Tabulated mean nearest-neighbour distance and minimum direct gap for films that contain oxygen

Each of the 8 films that contain oxygen in the table has been treated with r2SCAN in the unnamed plane-wave code, and the mean nearest-neighbour distance and minimum direct gap given there are the results of these calculations.

| crystal | crystal structure | film | mean nearest-neighbour distance (Å) | minimum direct gap (eV) |
|---|---|---|---|---|
| GeO2(101) | P4_12_12 | 4.1 Å | 1.760 | 4.4 |
| Mg3Zn2O5(010) | Immm | 8.6 Å | 2.098 | 3.1 |
| In2MoO6(001) | P4_2/mnm | 19.3 Å | 1.962 | 1.5 |
| MgNiO3(0001) | R-3 | 13.5 Å | 1.878 | 1.2 |
| AlBiO3(11-20) | R3c | 8.1 Å | 1.905 | 3.4 |
| MgZnO2(010) | Pmc2_1 | 16.8 Å | 1.940 | 2.2 |
| ScZnGaO4(11-20) | R3m | 6.5 Å | 1.915 | 3.3 |
| HfO2(101) | P4_2/nmc | 11.7 Å | 2.059 | 4.9 |

At the upper end of the minimum direct gap values stands HfO2(101) with 4.9 eV. The lower end is held by MgNiO3(0001), with 1.2 eV. Ordering the crystals by mean nearest-neighbour distance does not bring any clear order into their values of minimum direct gap. A mean minimum direct gap of 2.2 eV holds for the 3 crystals that contain magnesium, and one of 3.5 eV for all other entries.